### Calculated volume per atom and net spin moment per atom for crystals of four elements

We calculated volume per atom and net spin moment per atom for 8 crystals of four elements with r2SCAN+D3(BJ)-ATM, using the unnamed plane-wave code. The table gives the results.

```
crystal              volume per atom (Å³)  net moment per atom (μB)
Sr2CaRu3O9 (P4/mmm)                12.003                      0.42
Ba2LaRuO6 (P-1)                    15.586                      0.30
HfTiV2O8 (Imm2)                    10.637                      0.17
VWSeS3 (P3m1)                      18.503                      0.15
In2CuSnO6 (P-6m2)                  12.410                      0.12
VW3Se2S6 (P3m1)                    18.695                      0.08
ReW3Se3S5 (P3m1)                   19.186                      0.06
ReMo3Se3S5 (P3m1)                  19.139                      0.06
```

The volume per atom and the net spin moment per atom largely run against each other: a larger volume per atom usually comes with a smaller net spin moment per atom. The trend does not hold for Sr2CaRu3O9 and HfTiV2O8. With 12.003 Å³ against 10.637 Å³, the volume per atom of Sr2CaRu3O9 is larger, while its net spin moment per atom, 0.42 μB against 0.17 μB, is larger. The mean net spin moment per atom is 0.09 μB for the 4 crystals that contain selenium and 0.25 μB for the remainder.